### Films that contain tin and their surface energy relative to the bulk and H2 and minimum direct gap

The surface energy relative to the bulk and H2 and minimum direct gap of 7 films that contain tin were computed with PBE in Quantum ESPRESSO. The table collects the results.

```
crystal        crystal structure              film  surface energy against bulk and H2 (J/m²)  minimum direct gap (eV)
Ge2Sn(010)                  Imm2   6.4 Å, H-capped                                      0.425                      0.7
SiGeSn2(110)                C2/m  12.2 Å, H-capped                                      0.418                      0.8
Si2GeSn3(010)               Imm2   6.5 Å, H-capped                                      0.328                      0.4
Ge3Sn(11-20)                P3m1   8.4 Å, H-capped                                      0.315                      1.0
SiSn(010)                   Imm2   3.7 Å, H-capped                                      0.187                      1.7
Si3Sn(11-20)                 R3m   4.1 Å, H-capped                                      0.130                      2.0
SnC(110)             zinc blende   5.4 Å, H-capped                                     -0.247                      2.5
```

Of all entries, SnC(110) has the largest minimum direct gap (2.5 eV). Si2GeSn3(010) has the smallest (0.4 eV). The surface energy relative to the bulk and H2 tends to be lower in crystals whose minimum direct gap is larger. An exception is Ge2Sn(010). Its minimum direct gap is larger than that of Si2GeSn3(010) (0.7 eV against 0.4 eV), but its surface energy relative to the bulk and H2 is higher: 0.425 J/m² against 0.328 J/m². The 4 crystals that contain germanium have a mean minimum direct gap of 0.7 eV. The others have a mean of 2.1 eV.